Table lists 11 aluminium-doped crystals with substitution energy and change in volume per atom, calculated with SevenNet-0 in SevenNet.

| crystal | crystal structure | defect | substitution energy (eV) | change in volume (%) |
|---|---|---|---|---|
| InCuO2 | R-3m | Al-doped, cell of 28 atoms | -3.3 | -4.15 |
| Sc2GeTe4 | I-4m2 | Al-doped, cell of 35 atoms | -0.5 | -0.62 |
| Ni2Ge | P6_3/mmc | Al-doped, cell of 36 atoms | -0.8 | -0.31 |
| InCuSiSe4 | I-4 | Al-doped, cell of 35 atoms | -0.9 | -0.25 |
| Mg2Ga3Ru | R-3m | Al-doped, cell of 24 atoms | -0.1 | 0.08 |
| Si3Ge3N8 | Imm2 | Al-doped, cell of 28 atoms | -1.5 | 0.16 |
| CoSi | P2_13 | Al-doped, cell of 32 atoms | -0.2 | 0.60 |
| SiGe | zinc blende | Al-doped, cell of 32 atoms | 0.0 | 0.65 |
| SiC | P6_3mc | Al-doped, cell of 48 atoms | 0.8 | 0.67 |
| ZrCo2 | cubic Laves | Al-doped, cell of 24 atoms | -0.7 | 1.16 |
| Si3N4 | Fd-3m | Al-doped, cell of 28 atoms | 0.4 | 1.33 |

The highest substitution energy belongs to Al-doped SiC (0.8 eV) and the lowest to Al-doped InCuO2 (-3.3 eV). Where the substitution energy is higher, the change in volume per atom is mostly larger too. Al-doped Sc2GeTe4 vs Al-doped Si3Ge3N8: the substitution energy of Al-doped Sc2GeTe4 is higher (-0.5 eV vs -1.5 eV), its change in volume per atom smaller (-0.62 % vs 0.16 %). Contrary to the trend. Reference for the defect energies is the pure elements, with which atoms are exchanged. All defects are neutral.